# Data set: films that contain titanium and their work function and density of states near the Fermi level

The table lists 12 films that contain titanium together with their work function and density of states near the Fermi level. All values were calculated with PBEsol in GPAW.

| crystal | crystal structure | film | work function (eV) | DOS within 0.2 eV of the Fermi level (states/eV per atom) |
|---|---|---|---|---|
| HfTiN2(110) | P4/mmm | 4.4 Å | 2.7 | 0.55 |
| Ti4NbN5(001) | Immm | 15.0 Å | 3.1 | 0.42 |
| Ti4Si3C(001) | – | 10 Å, C at the surface | 3.2 | 0.73 |
| Ti3Ta2NbC3(11-20) | – | 9 Å, Nb at the surface | 3.3 | 0.79 |
| ZrTi2C(11-20) | P6_3/mmc | 4.5 Å | 3.4 | 1.12 |
| TiTaC(11-20) | P3m1 | 6.1 Å | 3.4 | 0.80 |
| TiSi2(001) | – | 11 Å, Ti at the surface | 3.8 | 0.56 |
| Zr2TiTaSi4(100) | – | 7 Å, Ta at the surface | 4.0 | 0.64 |
| TiSiGe(100) | C2/m | 20.6 Å | 4.2 | 0.34 |
| TiVB4(10-11) | – | 8 Å, Ti at the surface | 4.5 | 0.30 |
| Ti2Ta2NbSi2Ge2(001) | – | 13 Å, Ti at the surface | 4.9 | 0.95 |
| TiIrO4(100) | Cmmm | 6.4 Å | 5.7 | 0.50 |

For TiIrO4(100) the work function is 5.7 eV, the largest value in the table. For HfTiN2(110) it is 2.7 eV, the smallest value. Sorting by the work function does not put the density of states near the Fermi level in any clear order. The two quantities appear unrelated here. The mean work function depends on the group. It is 3.3 eV for the 4 crystals that contain carbon. It is 4.1 eV for those that do not.